Single layers that contain sulfur: electron affinity and ionisation energy

Here are 7 single layers that contain sulfur, each with its electron affinity and ionisation energy as calculated with PBEsol in VASP. The geometries used here had been relaxed with PBE first.

\begin{tabular}{lrr}
\hline
crystal & electron affinity (eV) & ionisation energy (eV) \\
\hline
As2S3 & 3.77 & 6.016 \\
Hf2Sn2TeSe4S3 & 5.79 & 5.887 \\
As2SeS2 & 3.77 & 5.724 \\
PtSnSe3S & 4.73 & 5.509 \\
MnPS3 & 5.27 & 5.329 \\
Ta2W2Te4Se3S & 5.00 & 5.036 \\
Ge4Se3S & 3.50 & 4.648 \\
\hline
\end{tabular}

The ionisation energy and the electron affinity show no clear relation in this table.